# Calculated elastic constant C12 and Poisson's ratio for crystals that contain titanium

Logged here are 10 crystals that contain titanium with their elastic constant C12 and Poisson's ratio, computed at the PET-OMat-S level using UPET 0.3.1.

| crystal | C12 (GPa) | Poisson's ratio |
|---|---|---|
| HfTi2C3 (P-3m1) | 138.7 | 0.23 |
| Ti2CrWC4 (R-3m) | 147.6 | 0.24 |
| Ti3Nb3SiGe2 (P-62m) | 102.3 | 0.27 |
| TiInN2 (P4/mmm) | 117.5 | 0.29 |
| TiWCN (R3m) | 197.3 | 0.30 |
| Ti3CrMoN5 (I4mm) | 209.9 | 0.33 |
| Ti2Al2Ni2CuRu (P4mm) | 124.5 | 0.33 |
| TiAl2Ag (I-4m2) | 89.0 | 0.33 |
| Ti3Si3N8 (R3) | 133.8 | 0.37 |
| Ti2TaRu4Mo (P4/mmm) | 157.4 | 0.39 |

- The highest elastic constant C12 in the table belongs to Ti3CrMoN5 (209.9 GPa), and the lowest to TiAl2Ag (89.0 GPa).
- Poisson's ratio and elastic constant C12 do not appear to be connected in any clear way across these crystals.
- Splitting the table, the 4 crystals that contain nitrogen average 164.6 GPa in elastic constant C12, and the rest average 126.6 GPa.